### Computed formation energy and maximum atomic spin moment of crystals of space group P-62m that contain silicon

This table lists the formation energy and maximum atomic spin moment of 13 crystals of space group P-62m that contain silicon, as calculated with PBEsol in VASP. No calculation is involved in the mean atomic mass, which is taken from the formula.

\begin{tabular}{lrrr}
\hline
crystal & formation energy (eV/atom) & mean atomic mass (u) & max. spin moment of an atom (μB) \\
\hline
Ti3Co3SiGe2 & -0.747 & 55 & 0.090 \\
Fe6Si2B & -0.411 & 45 & 2.142 \\
TaMnSi & -0.609 & 88 & 0.665 \\
FeRhSi & -0.491 & 62 & 2.549 \\
MnPdSi & -0.389 & 63 & 2.496 \\
Nb3Co3SiGe2 & -0.555 & 70 & 0.414 \\
Ta3Co3SiGe2 & -0.494 & 99 & 0.310 \\
CoPdSi & -0.555 & 64 & 0.423 \\
Hf3Co3SiGe2 & -0.767 & 98 & 0.126 \\
Co3W3SiGe2 & -0.122 & 100 & 0.520 \\
Fe6SiGe2 & -0.233 & 56 & 2.256 \\
Fe6SiSn2 & -0.014 & 67 & 2.301 \\
Zr3Co3SiGe2 & -0.789 & 69 & 0.235 \\
\hline
\end{tabular}

The largest maximum atomic spin moment in the table belongs to FeRhSi (2.549 μB), the smallest to Ti3Co3SiGe2 (0.090 μB). Crystals with a larger maximum atomic spin moment mostly have a higher formation energy as well. Not every pair follows this. For FeRhSi, the maximum atomic spin moment is larger than for Co3W3SiGe2 (2.549 μB against 0.520 μB), but the formation energy is lower (-0.491 eV/atom against -0.122 eV/atom). Maximum atomic spin moment follows no single direction along Ti3Co3SiGe2 0.090 μB, Zr3Co3SiGe2 0.235 μB, Hf3Co3SiGe2 0.126 μB, where one element moves down its group. Maximum atomic spin moment averages 0.303 μB among the 7 crystals that contain cobalt and 2.068 μB among the others.

Whether every crystal listed here can actually be made is not settled by these calculations. Some are known only on paper.